In this example we computed the change in volume per atom, density of states near the Fermi level and distance to the site's neighbours of 9 point defects in crystals that contain phosphorus. Every calculation used HSE06 and was run in the unnamed code.

```
crystal	crystal structure	defect	change in volume (%)	DOS within 0.4 eV of the Fermi level (states/eV per atom)	mean distance to neighbours (Å)
Pd5SnP	P4/mmm	Ge-doped, cell of 28 atoms	-1.015	0.32	2.802
Hf4BiAsP2	P-6m2	Ti-doped, cell of 32 atoms	-0.768	0.22	2.467
InP	rock salt	Mg-doped, cell of 32 atoms	-0.408	0.43	2.753
Ba3Zn2Au2P4	P-3m1	Al-doped, cell of 44 atoms	0.071	0.17	2.480
Ti2SbP	P6_3/mmc	12.5% Cd	0.225	0.38	2.907
MgPt5P	P4/mmm	Ag-doped, cell of 28 atoms	0.673	0.36	2.829
AlP	NiAs type	6.25% Si	0.880	0.14	2.578
MoP	WC type	Sr-doped, cell of 36 atoms	3.466	0.32	2.635
B7P2N5	R3m	25% Te	6.655	0.05	2.628
```

The density of states near the Fermi level was highest for Mg-doped InP at 0.43 states/eV per atom and lowest for B7P2N5 with 25% Te at 0.05 states/eV per atom. As a rule, a larger distance to the site's neighbours went along with a higher density of states near the Fermi level in this table. The rule was a tendency, and it had exceptions. The trend breaks for B7P2N5 with 25% Te and Ti-doped Hf4BiAsP2. Although the distance to the site's neighbours of B7P2N5 with 25% Te is larger (2.628 Å, compared with 2.467 Å for Ti-doped Hf4BiAsP2), the density of states near the Fermi level of B7P2N5 with 25% Te is lower (0.05 states/eV per atom, compared with 0.22 states/eV per atom). Ag-doped MgPt5P was also an exception: its distance to the site's neighbours was larger than that of Mg-doped InP (2.829 Å against 2.753 Å), yet its density of states near the Fermi level was lower (0.36 states/eV per atom against 0.43 states/eV per atom). We compared Sr-doped MoP and B7P2N5 with 25% Te, which had nearly the same distance to the site's neighbours: 2.635 Å and 2.628 Å. Their density of states near the Fermi level came out clearly different, at 0.32 states/eV per atom and 0.05 states/eV per atom.